Calculated density, formation energy and volume per atom, crystals that contain rhenium

Calculated values of density, formation energy and volume per atom for 8 crystals that contain rhenium are given below. All runs used PBE+D3(BJ) in VASP 6.6.1.

```
crystal	density (g/cm³)	formation energy (eV/atom)	volume per atom (Å³)
TiRe2WTe8 (Pm)	9.3	-0.17	24.117
Re4Se3S5 (P3m1)	9.0	-0.27	17.489
Re3WSe4S4 (R3m)	9.0	-0.40	18.233
ReWSnSe6 (Cm)	8.3	-0.21	21.402
HfReSe2S2 (P3m1)	7.9	-0.76	20.501
HfReSe2S2 (P-6m2)	7.9	-0.69	20.567
ReSnSe4 (P-3m1)	7.7	-0.06	22.234
ReSnSe4 (P-6m2)	7.7	-0.06	22.272
```

For the 4 crystals that contain sulfur, the mean formation energy came to -0.53 eV/atom. For the remaining crystals it came to -0.12 eV/atom. In most cases, a crystal with a larger volume per atom also showed a higher formation energy. HfReSe2S2 (P3m1) and Re4Se3S5 were one exception. Although HfReSe2S2 (P3m1) had the larger volume per atom (20.501 Å³, against 17.489 Å³ for Re4Se3S5), its formation energy of -0.76 eV/atom was lower than the -0.27 eV/atom of Re4Se3S5.